Elastic constant C44, density, mean nearest-neighbour distance and elastic constant C12 of crystals that contain aluminium

We list below the elastic constant C44, density, mean nearest-neighbour distance and elastic constant C12 of 11 crystals that contain aluminium. None of these numbers is measured: all come from MACE-MPA-0 calculations run in MACE 0.3.16.

| crystal | C44 (GPa) | density (g/cm³) | mean nearest-neighbour distance (Å) | C12 (GPa) |
|---|---|---|---|---|
| BaZrAl2O6 (P4/mmm) | 125.8 | 5.8 | 2.020 | 153.64 |
| AlNi3 (Cu3Au type) | 123.7 | 7.5 | 2.518 | 136.82 |
| AlGaW4C2 (P-6m2) | 119.3 | 13.5 | 2.273 | 153.53 |
| Al5Ni2IrRu2 (P4mm) | 111.2 | 8.3 | 2.545 | 132.67 |
| AlFeMo (I4mm) | 101.8 | 7.5 | 2.499 | 159.89 |
| TiAl4W (F-43m) | 90.0 | 6.2 | 2.665 | 149.96 |
| Al10WMo (P312) | 76.7 | 5.0 | 2.734 | 90.67 |
| Al2CuPt (P4mm) | 67.2 | 8.9 | 2.562 | 133.87 |
| Al2Ga2PN3 (P3m1) | 64.8 | 4.3 | 1.994 | 82.65 |
| AlGaIn2Sb4 (P-42m) | 28.6 | 5.1 | 2.736 | 36.70 |
| AlSb (NiAs type) | 23.2 | 5.2 | 2.871 | 42.43 |

Of all the crystals in the table, AlFeMo has the highest elastic constant C12, 159.89 GPa, and AlGaIn2Sb4 the lowest, 36.70 GPa. On the whole, the elastic constant C12 is higher where the elastic constant C44 is higher, although this is a tendency and not a strict rule. One exception: AlNi3 has a higher elastic constant C44 than AlFeMo (123.7 GPa against 101.8 GPa), while its elastic constant C12 is lower (136.82 GPa against 159.89 GPa).